Films with (11-20) faces: calculated ionisation energy and band gap

Calculations with HSE06, run in the unnamed plane-wave code, gave the ionisation energy and band gap of 8 films with (11-20) faces, which are listed in the table. The geometries came from an earlier relaxation with LDA.

| crystal | crystal structure | film | ionisation energy (eV) | band gap (eV) |
|---|---|---|---|---|
| ScInO3(11-20) | R-3 | 10.7 Å | 7.50 | 3.91 |
| In2S3(11-20) | R-3 | 12.9 Å | 7.25 | 2.05 |
| Ga2SbP(11-20) | – | 8 Å, P at the surface | 5.61 | 1.93 |
| MgSnN2(11-20) | R3m | 10.1 Å | 5.51 | 1.19 |
| Zn2AsBr(11-20) | R3m | 10.1 Å | 5.39 | 1.68 |
| Ga2SbAs(11-20) | – | 8 Å, As at the surface | 5.39 | 1.76 |
| GaSb(11-20) | – | 8 Å, Sb at the surface | 5.10 | 1.45 |
| Si2Ge3Sn(11-20) | P3m1 | 8.0 Å, H-capped | 4.88 | 1.75 |

The band gap ranged from 1.19 eV for MgSnN2(11-20) to 3.91 eV for ScInO3(11-20), so these two crystals had the smallest and the largest band gap in the set. Across the table, the ionisation energy was generally higher for crystals whose band gap was larger. Si2Ge3Sn(11-20) did not follow this tendency. Its band gap was larger than that of MgSnN2(11-20) (1.75 eV against 1.19 eV), yet its ionisation energy was lower, at 4.88 eV against 5.51 eV.